# Summary of surface energy and mean nearest-neighbour distance for films with (010) faces

Using the unnamed code with r2SCAN, we calculated the surface energy and mean nearest-neighbour distance of 6 films with (010) faces. The table summarizes the values.

```
crystal       crystal structure    film  surface energy (J/m²)  mean nearest-neighbour distance (Å)
TiSiGe(010)                Fdd2   6.5 Å                   1.86                                2.577
ScInN2(010)                C2/m   8.1 Å                   2.39                                2.169
Ga3AsN2(010)             Cmc2_1   8.9 Å                   1.07                                1.982
LaTaO4(010)                C2/c  17.1 Å                   1.16                                1.964
TiWO4(010)                 Cmmm   6.9 Å                   0.95                                1.922
LiNb2O5(010)               Pmmn  12.1 Å                   0.92                                1.892
```

The surface energy and the mean nearest-neighbour distance mostly move in the same direction. A crystal with a higher surface energy usually also has a larger mean nearest-neighbour distance. Comparing ScInN2(010) with TiSiGe(010) shows an exception. The surface energy of ScInN2(010) is higher (2.39 J/m² against 1.86 J/m²), while its mean nearest-neighbour distance is smaller (2.169 Å against 2.577 Å). Splitting the table by whether the crystals contain oxygen gives 3 crystals with a mean surface energy of 1.01 J/m², and a mean of 1.77 J/m² for the rest. The surface energy ranges from 0.92 J/m² for LiNb2O5(010) to 2.39 J/m² for ScInN2(010).